# Mean nearest-neighbour distance and surface energy across films that contain carbon

The table lists the mean nearest-neighbour distance and surface energy of 15 films that contain carbon, calculated with PBE in GPAW.

| crystal | crystal structure | film | mean nearest-neighbour distance (Å) | surface energy (J/m²) |
|---|---|---|---|---|
| MoSiC2(11-20) | R3m | 4.7 Å | 1.88 | 1.801 |
| Si3C(100) | Fmm2 | 10.2 Å | 1.89 | 1.109 |
| HfSiC2(11-20) | R3m | 9.9 Å | 1.94 | 1.345 |
| ZnGeSeC(11-20) | R3m | 5.3 Å | 2.00 | 0.427 |
| TiMoC(11-20) | P3m1 | 4.5 Å | 2.04 | 2.915 |
| Si3Ge2C(100) | Imm2 | 7.3 Å | 2.04 | 0.983 |
| GeSiC2(110) | P4/mmm | 6.4 Å | 2.06 | 0.819 |
| TiC(0001) | P6_3/mmc | 17.2 Å | 2.08 | 1.734 |
| Ti2TaC3(010) | Immm | 8.8 Å | 2.13 | 1.569 |
| HfNbCN(11-20) | R3m | 9.6 Å | 2.15 | 2.767 |
| MoC(10-10) | NiAs type | 12.6 Å | 2.16 | 2.148 |
| TiTa2C3(001) | Immm | 9.4 Å | 2.16 | 3.664 |
| V2AlC(10-10) | P6_3/mmc | 10.1 Å | 2.17 | 3.020 |
| K2Ge2CS(11-20) | P3m1 | 3.5 Å | 2.41 | 0.029 |
| Ba2ScAsC(11-20) | P-6m2 | 8.3 Å | 2.75 | 0.174 |

There is no clear link between surface energy and mean nearest-neighbour distance here. The highest surface energy belongs to TiTa2C3(001) at 3.664 J/m², the lowest surface energy to K2Ge2CS(11-20) at 0.029 J/m².